The table below lists the formation energy, density and volume per atom of 13 crystals that contain sulfur. All values were calculated with PBE+D3(BJ) in VASP.

| crystal | structure | formation energy (eV/atom) | density (g/cm³) | volume per atom (Å³) |
|---|---|---|---|---|
| CuHgS2 | P-6m2 | 0.02 | 6.4 | 21.2 |
| Ge2Se3S | Cm | -0.23 | 4.2 | 27.5 |
| GeSnSe3S | Pm | -0.27 | 5.5 | 23.1 |
| BiSbSeS2 | R3m | -0.39 | 6.2 | 25.4 |
| ZnSiS3 | R3m | -0.56 | 3.4 | 18.3 |
| Mo4TeSe6S | Pm | -0.66 | 7.0 | 20.0 |
| HfPt2TeSe2S3 | Cm | -0.67 | 8.2 | 21.5 |
| BiSBr | Pnma | -0.73 | 6.6 | 26.8 |
| Mo2Se3S | P2/m | -0.76 | 6.7 | 19.1 |
| Ta2Se3S | R3m | -0.90 | 8.5 | 20.7 |
| TiPtS4 | P3m1 | -0.91 | 5.5 | 18.8 |
| VW2MoS8 | Pmm2 | -0.97 | 6.2 | 17.1 |
| HfMo3S8 | P-6m2 | -1.07 | 5.5 | 18.2 |

There is a tendency here: a larger volume per atom usually goes along with a higher formation energy. The trend is not followed by BiSBr and CuHgS2. The volume per atom of BiSBr is larger (26.8 Å³, against 21.2 Å³ for CuHgS2), while the formation energy of BiSBr, at -0.73 eV/atom, is lower than the 0.02 eV/atom of CuHgS2. Of all the crystals in the table, Ge2Se3S has the largest volume per atom, 27.5 Å³, and VW2MoS8 has the smallest, 17.1 Å³. We can split the table into two groups: 4 crystals that contain molybdenum, with a mean volume per atom of 18.6 Å³, and the rest, with a mean of 22.6 Å³. One caution: these calculations can't show whether every crystal here can be made. Some are only known on paper.